## Mean nearest-neighbour distance and density computed for crystals of space group Fdd2

What follows is a table of mean nearest-neighbour distance and density for 9 crystals of space group Fdd2, computed with PBEsol in Quantum ESPRESSO.

| crystal | mean nearest-neighbour distance (Å) | density (g/cm³) |
|---|---|---|
| P2O5 | 1.514 | 2.6 |
| P2S5 | 2.001 | 2.1 |
| P2Se5 | 2.167 | 3.8 |
| VGaGe | 2.541 | 7.5 |
| VAlGe | 2.553 | 5.9 |
| TiAl4W | 2.636 | 5.1 |
| TiAl3WSn | 2.672 | 6.2 |
| Sr2AlPd2 | 2.771 | 5.8 |
| TiWSn4 | 2.808 | 9.4 |

The mean nearest-neighbour distance and the density mostly move together in this table, with a larger mean nearest-neighbour distance usually meaning a higher density. An example that does not fit is Sr2AlPd2, whose mean nearest-neighbour distance of 2.771 Å is larger than the 2.541 Å of VGaGe, while its density, at 5.8 g/cm³, is lower than the 7.5 g/cm³ of VGaGe.

Do not expect a simple trend in P2O5 2.6 g/cm³, P2S5 2.1 g/cm³, P2Se5 3.8 g/cm³: a single element moves down its group, but the density neither rises nor falls throughout. The density ranges from 2.1 g/cm³ for P2S5 up to 9.4 g/cm³ for TiWSn4.